## Elemental crystals compared by volume per atom and Fermi velocity

Using VASP and the PBE method, we computed the volume per atom and Fermi velocity for 11 elemental crystals, and the table gathers them in one place.

```
crystal        volume per atom (Å³)  mean Fermi velocity (×10⁵ m/s)
Ga (fcc)                      18.83                          15.894
Sn (fcc)                      28.00                          14.546
Pb (fcc)                      32.03                          13.568
Si (Pm-3m)                    16.21                          13.075
Si (I4_1/amd)                 15.32                          12.558
Mg (R-3m)                     22.92                          10.226
Nb (bcc)                      18.31                           5.440
Ru (bcc)                      14.23                           3.598
Hf (P6/mmm)                   22.22                           3.182
Sm (hcp)                      38.62                           0.691
Sm (R-3m)                     38.43                           0.641
```

Knowing the volume per atom of a crystal here tells us little about its Fermi velocity.